The following table holds 9 crystals of space group Amm2 that contain antimony together with their formation energy and lattice parameter a, all calculated by me with PBE in SIESTA.

| crystal | formation energy (eV/atom) | a (Å) |
|---|---|---|
| Ga3InSb2As2 | -0.20 | 4.3284 |
| La3Rh3Sn2Sb | -0.89 | 4.2036 |
| La3Rh3SnSb2 | -0.92 | 4.1683 |
| Al4SbAs3 | -0.39 | 4.1591 |
| Al4SbAsP2 | -0.44 | 4.0764 |
| Al4SbP3 | -0.46 | 4.0356 |
| Sc5HfFeSb2 | -0.52 | 3.8332 |
| Sc2Hf4FeSb2 | -0.40 | 3.6848 |
| ScHf5FeSb2 | -0.40 | 3.6514 |

Among these crystals, the lattice parameter a of Ga3InSb2As2 is largest, at 4.3284 Å, while that of ScHf5FeSb2 is smallest, at 3.6514 Å. Knowing the formation energy of a crystal in this table tells me little about its lattice parameter a. Averaged over the 3 crystals that contain scandium, the lattice parameter a is 3.7231 Å. The remaining crystals average 4.1619 Å.